### Table of minimum direct gap, effective hole mass and effective electron mass for crystals that contain iodine

The table lists the minimum direct gap, effective hole mass and effective electron mass of 11 crystals that contain iodine, calculated with PBEsol in VASP. Before these calculations, all structures had been relaxed with PBE. Mean atomic masses come from the formulas, not from the calculations.

```
crystal             minimum direct gap (eV)  hole mass (mₑ)  mean atomic mass (u)  electron mass (mₑ)
Cs2RbGe3I9 (P-3m1)                     0.58           0.061                 114.1                 0.1
Ag3I2Br (P-6m2)                        0.70           0.687                 109.6                 0.1
Cs2RbPb3I9 (P-3m1)                     1.40           0.148                 141.0                 0.2
In3I2Br (P-6m2)                        0.98           0.236                 113.0                 0.2
Cs2Au2IBr5 (Fmm2)                      0.68           0.200                 118.6                 0.2
Tl3ICl2 (P-6m2)                        1.97           0.412                 135.2                 0.3
Na3LiI4 (R-3m)                         3.53           0.831                  72.9                 0.3
Na3AuI4 (R-3m)                         1.34           0.936                  96.7                 0.3
CsCdIF2 (Pmmm)                         2.13           0.704                  82.0                 0.4
Na3ICl2 (P-3m1)                        2.84           0.761                  44.5                 0.4
LiPbIO (C2/m)                          2.42           2.737                  89.3                 0.5
```

- Where the effective electron mass is larger, the minimum direct gap is mostly larger too.
- CsCdIF2 departs from this pattern relative to Na3LiI4. Its effective electron mass is larger, 0.4 mₑ against 0.3 mₑ, while its minimum direct gap is smaller, 2.13 eV against 3.53 eV.
- Averaged over the 3 crystals that contain bromine, the minimum direct gap is 0.79 eV. For the rest it is 2.03 eV.